Each row gives effective electron mass, band gap, Poisson's ratio and effective hole mass for one of 9 crystals that contain sulfur. The values come from PBEsol calculations in VASP.

```
crystal,structure,electron mass (mₑ),band gap (eV),Poisson's ratio,hole mass (mₑ)
Mg2Hg2Se3S,Fmm2,0.087,0.65,0.3678,0.21
CaMgS2,P4/mmm,0.333,2.13,0.2262,0.44
SnS2,I-42d,0.294,1.75,0.2544,0.56
ZnCd3SeS3,R3m,0.107,1.00,0.3572,0.27
MgZn2Cd3S6,P3m1,0.159,1.37,0.3557,0.44
Sr4Te3S,Pm-3m,0.339,1.67,0.2427,0.34
Be3CdSeS3,R3m,0.388,0.73,0.2788,0.46
Ba3MgS4,Pm-3m,0.178,0.76,0.2679,0.47
AlGaAg2S4,I-42m,0.173,0.98,0.3643,0.41
```

The Poisson's ratio ranges from 0.2262 for CaMgS2 to 0.3678 for Mg2Hg2Se3S. The effective electron mass and the Poisson's ratio tend to move in opposite directions in this table. Compare Be3CdSeS3 with CaMgS2. The effective electron mass is 0.388 mₑ for Be3CdSeS3 and 0.333 mₑ for CaMgS2. The Poisson's ratio is 0.2788 for Be3CdSeS3 and 0.2262 for CaMgS2, so Be3CdSeS3 has the higher Poisson's ratio despite its larger effective electron mass. These calculations do not tell us whether each crystal can be made. Some of them exist only on paper.